The table lists the calculated band gaps of 11 crystals that contain zinc, obtained at the B3LYP level with VASP. The calculations started from structures that had already been relaxed with PBEsol. Unlike the other columns, the mean atomic mass required no calculation beyond the formula. These results did not reveal which crystals could be made in practice. Some of them existed only on paper.

<table>
<tr><th>crystal</th><th>mean atomic mass (u)</th><th>band gap (eV)</th></tr>
<tr><td>Zn2FeH6 (Fm-3m)</td><td>21.4</td><td>4.371</td></tr>
<tr><td>Zn2SeS (P3m1)</td><td>60.4</td><td>3.046</td></tr>
<tr><td>CdZnS2 (P-4m2)</td><td>60.5</td><td>3.018</td></tr>
<tr><td>ZnO (wurtzite)</td><td>40.7</td><td>2.894</td></tr>
<tr><td>K4ZnP2 (R-3m)</td><td>40.5</td><td>2.134</td></tr>
<tr><td>ZnGaInTe4 (I-4)</td><td>108.6</td><td>2.083</td></tr>
<tr><td>ZnSnP2 (I-42d)</td><td>61.5</td><td>1.976</td></tr>
<tr><td>ZnCdO2 (Pmc2_1)</td><td>52.4</td><td>1.949</td></tr>
<tr><td>ZnCd4Te5 (Cm)</td><td>115.3</td><td>1.933</td></tr>
<tr><td>Zn2Hg2Te2SeS (P3m1)</td><td>112.3</td><td>0.912</td></tr>
<tr><td>ZnPbSeS (R3m)</td><td>95.9</td><td>0.803</td></tr>
</table>

The mean atomic mass and the band gap tended to move in opposite directions in this table. One exception was Zn2SeS compared with K4ZnP2. Its mean atomic mass was higher, at 60.4 u versus 40.5 u, but its band gap, at 3.046 eV, was larger than the 2.134 eV of K4ZnP2. CdZnS2 and ZnCdO2 likewise went against the trend. With 60.5 u, CdZnS2 had a higher mean atomic mass than ZnCdO2 with 52.4 u, while the band gap of CdZnS2, 3.018 eV, was larger than that of ZnCdO2, 1.949 eV. The largest band gap belonged to Zn2FeH6 (4.371 eV), the smallest to ZnPbSeS (0.803 eV). The mean band gap was 1.587 eV for the 3 crystals that contain selenium and 2.545 eV for the remainder.